Here we give the minimum direct gap, mean nearest-neighbour distance and formation energy for 9 crystals that contain magnesium. These are calculated values, obtained with r2SCAN+D3(BJ) in VASP 6.6.1. Mean atomic masses were not computed in this study but derived from the formulas.

| crystal | structure | minimum direct gap (eV) | mean atomic mass (u) | mean nearest-neighbour distance (Å) | formation energy (eV/atom) |
|---|---|---|---|---|---|
| MgS | rock salt | 4.8 | 28.18 | 2.5799 | −1.7690 |
| Mg4I5Br3 | Cm | 4.3 | 80.95 | 2.7796 | −1.6205 |
| MgSe | rock salt | 3.6 | 51.64 | 2.7130 | −1.4926 |
| MgO | rock salt | 5.9 | 20.15 | 2.0870 | −3.1117 |
| MgZnTe2 | P3m1 | 1.9 | 86.22 | 2.6732 | −0.7584 |
| MgSe2 | Pa-3 | 2.1 | 60.75 | 2.4823 | −1.0168 |
| Mg3ICl5 | P31m | 5.6 | 41.90 | 2.5272 | −2.0616 |
| MgGeO3 | Pnma | 4.0 | 28.99 | 1.9151 | −2.3638 |
| MgTe | rock salt | 2.9 | 75.95 | 2.9503 | −0.9980 |

Sorting the table by minimum direct gap shows the formation energy mostly decreasing as the minimum direct gap increases. Compare MgS and MgGeO3. The minimum direct gap of MgS (4.8 eV) is larger than that of MgGeO3 (4.0 eV), but the formation energy of MgS (−1.7690 eV/atom) is higher than that of MgGeO3 (−2.3638 eV/atom). The formation energy grows steadily as we move down the group in MgO −3.1117 eV/atom, MgS −1.7690 eV/atom, MgSe −1.4926 eV/atom, MgTe −0.9980 eV/atom.